**Worked example: effective hole mass and band gap of crystals of space group Pm**

The table holds calculated effective hole mass and band gap for 6 crystals of space group Pm. The method was optB88-vdW, and the program was CP2K 2026.2. The crystal structures were relaxed beforehand with r2SCAN+D3(BJ). The mean atomic mass was worked out from the formula. It is not a result of the calculations.

| crystal | hole mass (mₑ) | mean atomic mass (u) | band gap (eV) |
|---|---|---|---|
| ZrHfSn2S8 | 0.7 | 63.63 | 1.0 |
| WMoTe2Se2 | 1.4 | 115.49 | 0.8 |
| W2Mo2TeSe4S3 | 1.0 | 91.60 | 0.7 |
| WMoTeSe2S | 1.1 | 99.57 | 0.7 |
| W2Mo2Te3Se4S | 1.2 | 107.53 | 0.7 |
| W3MoTe2S6 | 0.9 | 91.25 | 0.7 |

Of all the crystals, WMoTe2Se2 has the largest effective hole mass. It is 1.4 mₑ. At the other end stands ZrHfSn2S8, with 0.7 mₑ. Check the order. Every crystal has the same place in the ranking by effective hole mass as in the ranking by mean atomic mass.